### Table of formation energy and effective hole mass for crystals that contain phosphorus

The formation energy and effective hole mass given here for 10 crystals that contain phosphorus are results of PBE calculations run in VASP.

```
crystal             formation energy (eV/atom)  hole mass (mₑ)
Mg4Cu4AsP3 (P-43m)                     −0.3651            0.17
Al4Sb2AsP (Cm)                         −0.3222            0.22
Al5GaAs3P3 (Cm)                        −0.5226            0.26
Al5InAs2P4 (Cm)                        −0.4981            0.28
Al3In2P5 (R3m)                         −0.4422            0.28
Al5SbAsP3 (P1)                         −0.4819            0.30
Al3InP4 (P3m1)                         −0.5032            0.37
AlGaPN (Pmc2_1)                        −0.5468            0.40
YAl3P3N (Cm)                           −0.8760            0.49
Li5PS4Cl2 (Amm2)                       −1.2384            1.50
```

A larger effective hole mass mostly goes with a lower formation energy in this table. Al5SbAsP3 and Al5GaAs3P3 are one exception to this tendency: Al5SbAsP3 has the larger effective hole mass (0.30 mₑ against 0.26 mₑ), yet its formation energy is higher (−0.4819 eV/atom against −0.5226 eV/atom). The 5 crystals that contain arsenic have a mean formation energy of −0.4380 eV/atom. The others have a mean formation energy of −0.7213 eV/atom. The highest formation energy in the table belongs to Al4Sb2AsP, at −0.3222 eV/atom, and the lowest to Li5PS4Cl2, at −1.2384 eV/atom.